Given: the lattice parameter c, transverse speed of sound and Young's modulus of 10 crystals of the NiAs type, as calculated with PBEsol in GPAW. The formula alone fixes the mean atomic mass, so it is not a result of the calculations.

```
crystal,c (Å),transverse speed of sound (km/s),mean atomic mass (u),Young's modulus (GPa)
PdTe,5.6115,1.59,117.01,66.28
MnTe,6.2014,1.97,91.27,67.40
NiSe,5.1060,1.97,68.83,83.96
PtBi,5.4920,1.49,202.03,91.19
NiBi,5.1670,1.95,133.84,117.84
MnS,5.7140,3.55,43.50,137.66
ZrSe,7.3621,3.34,85.10,203.76
TaAs,7.0292,2.98,127.94,278.88
NbP,6.6950,4.18,61.94,290.99
WN,5.7508,3.93,98.92,637.48
```

Crystals with a higher Young's modulus mostly have a higher transverse speed of sound. An exception: PtBi has a higher Young's modulus than MnTe (91.19 GPa against 67.40 GPa), and still its transverse speed of sound of 1.49 km/s is lower than that of MnTe, 1.97 km/s. The highest transverse speed of sound belongs to NbP, at 4.18 km/s, and the lowest transverse speed of sound to PtBi, at 1.49 km/s.